The table lists the surface energy and maximum atomic spin moment of 9 films that contain chromium, calculated with PBEsol in the unnamed plane-wave code.

| crystal | crystal structure | film | surface energy (J/m²) | max. spin moment of an atom (μB) |
|---|---|---|---|---|
| CsCrS2(11-20) | R-3m | 5.5 Å | 0.39 | 2.8 |
| Ti3Cr2N5(100) | C2/m | 4.2 Å | 2.55 | 1.0 |
| CsCrCl3(010) | C2/m | 14.2 Å | 0.16 | 3.3 |
| Cr2Te3(11-20) | R-3 | 10.2 Å | 0.69 | 3.1 |
| LuCrO3(100) | Pnma | 11.0 Å | 1.67 | 2.3 |
| Ti3CrN4(010) | C2/m | 5.9 Å | 2.78 | 1.9 |
| TiCrO4(100) | Pmn2_1 | 7.3 Å | 1.26 | 2.0 |
| ZrTi3CrN5(110) | I4mm | 6.4 Å | 1.33 | 2.3 |
| Zr4CrN5(010) | Immm | 9.0 Å | 1.43 | 2.6 |

No crystal here exceeds Ti3CrN4(010) in surface energy, and none falls below CsCrCl3(010). On the whole, a larger maximum atomic spin moment goes with a lower surface energy. Compare Zr4CrN5(010) and TiCrO4(100): the first has the larger maximum atomic spin moment, 2.6 μB against 2.0 μB, but its surface energy is higher, 1.43 J/m² against 1.26 J/m². Taking the 4 crystals that contain nitrogen as a group, their mean surface energy is 2.02 J/m², against 0.83 J/m² for all others.